### Maximum atomic spin moment, density of states near the Fermi level and degree of spin polarisation near the Fermi level of crystals of two elements

Calculations with LDA (VWN) in FLEUR yielded the maximum atomic spin moment, density of states near the Fermi level and degree of spin polarisation near the Fermi level of 9 crystals of two elements, which are listed below. The structures entering these calculations had been optimized with PBEsol.

\begin{tabular}{lrrrr}
\hline
crystal & structure & max. spin moment of an atom (μB) & DOS within 0.2 eV of the Fermi level (states/eV per atom) & degree of spin polarisation (\%) \\
\hline
GdAs & rock salt & 6.93 & 0.1 & 30.2 \\
FeF2 & P4\_2/mnm & 3.55 & 0.6 & 100.0 \\
Fe7Mo & Im-3m & 2.33 & 0.7 & 9.3 \\
Fe7Ru & Im-3m & 2.25 & 1.1 & 39.6 \\
Co5Ir & C2/m & 1.71 & 1.5 & 24.2 \\
CoCu & P-3m1 & 1.56 & 0.6 & 45.4 \\
TaCo & WC type & 0.55 & 1.5 & 12.3 \\
AlCo & R-3m & 0.38 & 1.0 & 2.7 \\
CuRh2 & I4/mcm & 0.22 & 2.1 & 6.5 \\
\hline
\end{tabular}

Of all entries, GdAs shows the largest maximum atomic spin moment, 6.93 μB, and CuRh2 the smallest, 0.22 μB. For most of the crystals, a larger maximum atomic spin moment goes together with a lower density of states near the Fermi level.

Not all crystals follow this pattern. The maximum atomic spin moment is larger for Co5Ir (1.71 μB) than for AlCo (0.38 μB), whereas the density of states near the Fermi level of Co5Ir (1.5 states/eV per atom) is higher than that of AlCo (1.0 states/eV per atom). The 4 crystals that contain cobalt have a mean maximum atomic spin moment of 1.05 μB, compared with 3.06 μB for the remainder.